## Crystals that contain carbon: density of states near the Fermi level and Drude plasma energy

For 8 crystals that contain carbon, the density of states near the Fermi level and Drude plasma energy were calculated with PBEsol, using Quantum ESPRESSO 7.5, and are listed in the table.

```
crystal,DOS within 0.2 eV of the Fermi level (states/eV per atom),Drude plasma energy (eV)
Zr2HfCN2 (P3m1),0.28,7.1
Hf2NbCN2 (P3m1),0.29,6.7
Hf2NbCN2 (P-3m1),0.31,6.5
TiNbC2 (P4/mmm),0.32,5.9
Zr3C2 (R-3m),0.40,3.0
TiTaVC2 (R3m),0.42,2.6
CrWCN (P3m1),0.51,4.7
TiMoC (I-4m2),0.58,3.2
```

Of all entries, Zr2HfCN2 shows the lowest density of states near the Fermi level, 0.28 states/eV per atom, while TiMoC shows the highest, 0.58 states/eV per atom. As a rule, the Drude plasma energy is lower where the density of states near the Fermi level is higher, though the trend is not strict.

The trend does not hold for CrWCN and Zr3C2. Although CrWCN has a higher density of states near the Fermi level (0.51 states/eV per atom versus 0.40 states/eV per atom), its Drude plasma energy is higher, at 4.7 eV compared with 3.0 eV. On average, the density of states near the Fermi level is 0.29 states/eV per atom for the 3 crystals that contain hafnium, and 0.45 states/eV per atom for the rest.